### The band gap, electronic permittivity and volume per atom of crystals that contain oxygen as calculated

Here we gather the calculated band gap, electronic permittivity and volume per atom of 6 crystals that contain oxygen. Every value was obtained with PBEsol using VASP.

```
crystal,band gap (eV),electronic relative permittivity,volume per atom (Å³)
BaZrHfPbO6 (Pmmm),3.4,5.7,14.28
CdSb2O6 (P-31m),1.5,4.3,12.92
Y2Hf2O7 (Fd-3m),3.2,4.6,12.73
ZrHfO4 (Pnc2),4.4,4.9,12.16
Mg2HfTiO6 (R3),3.8,4.4,10.76
Hf2GeO6 (P-3m1),2.2,5.9,10.09
```

The two ends of the table in band gap are ZrHfO4, with 4.4 eV, and CdSb2O6, with 1.5 eV, the former having the largest band gap and the latter the smallest band gap. In this table, the band gap and the volume per atom show no clear relation to each other.